Here are 12 crystals of space group Pm with their volume per atom and density. The values come from GFN1-xTB calculations run in tblite 0.8.0.

| crystal | volume per atom (Å³) | density (g/cm³) |
|---|---|---|
| W4Se3S5 | 17.674 | 8.9 |
| Al2Ga2As2PN | 19.853 | 4.1 |
| Si3Ge4Sn | 24.201 | 4.2 |
| AlGa2InP4 | 22.904 | 3.7 |
| GaIn3AsN3 | 17.953 | 6.1 |
| W2SeS3 | 17.392 | 8.6 |
| AlGa3SbAs3 | 24.523 | 4.9 |
| SiC | 11.668 | 2.9 |
| AlGaAsP | 22.205 | 3.8 |
| Ga5InAs3P3 | 23.442 | 4.6 |
| ZrMoS5 | 25.183 | 3.3 |
| Si3GeC4 | 15.037 | 2.8 |

Of all the crystals listed, W4Se3S5 has the highest density and Si3GeC4 the lowest density: 8.9 g/cm³ and 2.8 g/cm³, respectively. I don't see any clear relation between the volume per atom and the density in this table.

The relation behind all this is simple. Density equals mean atomic mass over volume per atom, and with u and Å³ the conversion factor to g/cm³ is 1.6605. With 17.674 Å³ and 17.953 Å³, W4Se3S5 and GaIn3AsN3 are almost level in volume per atom. Their density is another matter: 8.9 g/cm³ against 6.1 g/cm³.